Crystals that contain magnesium: band gaps

Calculated values (PBEsol0, VASP) of the band gaps are tabulated for 9 crystals that contain magnesium. Prior to these calculations, all structures had been relaxed with PBE. Values of mean atomic mass follow directly from the chemical formula.

| crystal | structure | band gap (eV) | mean atomic mass (u) |
|---|---|---|---|
| MgSiO3 | C2/m | 6.9 | 20.1 |
| Mg2VInO6 | Cc | 4.3 | 31.0 |
| MgCdSeS | P3m1 | 2.7 | 61.9 |
| MgHgSe2 | P3m1 | 1.6 | 95.7 |
| MgHgO2 | P3m1 | 1.5 | 64.2 |
| MgTe2 | Pa-3 | 2.5 | 93.2 |
| Mg2ZrSiO6 | R3 | 7.1 | 26.4 |
| Mg2TiGeO6 | R3 | 5.6 | 26.5 |
| MgCdSe2 | P3m1 | 2.8 | 73.7 |

The band gap ranges from 1.5 eV for MgHgO2 to 7.1 eV for Mg2ZrSiO6. Where the mean atomic mass is higher, the band gap is mostly smaller.

MgTe2 and MgHgO2 run against this. MgTe2 has the higher mean atomic mass (93.2 u against 64.2 u), but its band gap, 2.5 eV, is larger than the 1.5 eV of MgHgO2. A mean band gap of 5.1 eV is found for the 5 crystals that contain oxygen, against 2.4 eV for the rest.